CP2K calculations with optB88-vdW gave the lattice parameter a and formation energy of the 16 crystals of space group P3m1 tabulated below.

| crystal | a (Å) | formation energy (eV/atom) |
|---|---|---|
| Si3Ge5Pb3C | 4.119 | 0.419 |
| Ta3Si3Ge5C | 3.706 | 0.374 |
| WSiC2 | 3.111 | 0.205 |
| GaInAsN | 3.772 | 0.105 |
| Si4Ge3Sn | 4.035 | 0.103 |
| SiGe | 3.961 | 0.039 |
| ReWTe3S | 3.561 | −0.036 |
| Hg6Te3Se2S | 4.564 | −0.144 |
| AlInSbAs | 4.386 | −0.263 |
| AlGaInAs3 | 4.174 | −0.363 |
| Pt3Se5S | 3.759 | −0.391 |
| TiWTe2Se2 | 3.559 | −0.520 |
| TaMoCN | 2.938 | −0.611 |
| TaWSeS3 | 3.296 | −1.049 |
| Pb3I5Br | 4.641 | −1.111 |
| BaHfS3 | 4.487 | −1.854 |

The formation energy is highest for Si3Ge5Pb3C and lowest for BaHfS3, at 0.419 eV/atom and −1.854 eV/atom. Knowing the formation energy says little here about the lattice parameter a.